This table summarises the formation energy, mean nearest-neighbour distance and band gap of 6 crystals of four elements. The values are not measured but were calculated with PW91 in GPAW.

```
crystal,formation energy (eV/atom),mean nearest-neighbour distance (Å),band gap (eV)
ZnHg2SeS2 (P3m1),-0.35,2.516,0.00
HfTl2As2S6 (P-3),-0.64,2.487,1.59
ZnHgSiSe4 (I-4),-0.46,2.392,1.19
Ba2LiAgF6 (Fm-3m),-2.96,2.203,2.63
SiGePbC (R3m),0.57,2.132,0.00
HfTiPb2O6 (Amm2),-2.44,2.028,2.81
```

The formation energy and the band gap move in opposite directions in most cases, though not in every pair of crystals. HfTiPb2O6 departs from this tendency. Its formation energy is higher than that of Ba2LiAgF6 (-2.44 eV/atom against -2.96 eV/atom), yet its band gap is larger (2.81 eV against 2.63 eV).

With PW91, calculated band gaps tend to fall below the measured values.